The table below gathers 6 crystals that contain nitrogen and gives their density of states near the Fermi level and Fermi velocity, all calculated with PBE in SIESTA. All values refer to crystal structures that were relaxed beforehand with LDA.

| crystal | structure | DOS within 0.2 eV of the Fermi level (states/eV per atom) | mean Fermi velocity (×10⁵ m/s) |
|---|---|---|---|
| HfWN2 | P-6m2 | 0.2 | 2.75 |
| ZrHfN2 | P-6m2 | 0.3 | 6.47 |
| HfMoCN | P3m1 | 0.3 | 3.65 |
| ZrTiN2 | R-3m | 0.4 | 7.01 |
| WN | WC type | 0.5 | 7.48 |
| TiMoN2 | P-6m2 | 0.6 | 2.74 |

Of all the crystals listed, WN has the highest Fermi velocity, namely 7.48 ×10⁵ m/s, and TiMoN2 the lowest, namely 2.74 ×10⁵ m/s. No consistent relation between the Fermi velocity and the density of states near the Fermi level emerges from these values. Although HfWN2 and TiMoN2 share almost the same Fermi velocity, namely 2.75 ×10⁵ m/s and 2.74 ×10⁵ m/s, they differ markedly in density of states near the Fermi level, with 0.2 states/eV per atom and 0.6 states/eV per atom.